# Volume per atom, band gap and density calculated for crystals that contain oxygen

I calculated the volume per atom, band gap and density of 9 crystals that contain oxygen with PBEsol, using VASP 6.6.1, and collected the results in the following table. With PBEsol, calculated band gaps tend to be smaller than measured ones.

| crystal | structure | volume per atom (Å³) | band gap (eV) | density (g/cm³) |
|---|---|---|---|---|
| K8Si3SnO12 | Pm | 14.9 | 3.0 | 3.29 |
| Rb3GaO3 | C2/m | 19.8 | 2.6 | 4.49 |
| SrCaMn2O6 | P4/mmm | 10.6 | 0.0 | 5.22 |
| AlGaCu2O4 | Pc | 11.3 | 0.3 | 5.29 |
| BaSrV2O6 | Fm-3m | 11.6 | 0.0 | 6.08 |
| FeO | R-3m | 9.2 | 0.0 | 6.46 |
| LiHf2GaO6 | Pmm2 | 13.2 | 1.7 | 6.65 |
| LaBiSe2O | P4/nmm | 24.5 | 0.6 | 7.08 |
| Hf2N2O | Cc | 12.3 | 2.3 | 10.83 |

I found that a larger volume per atom usually went together with a larger band gap. The trend was broken by LaBiSe2O and K8Si3SnO12: although the volume per atom of LaBiSe2O (24.5 Å³) was larger than that of K8Si3SnO12 (14.9 Å³), its band gap (0.6 eV) was smaller than that of K8Si3SnO12 (3.0 eV).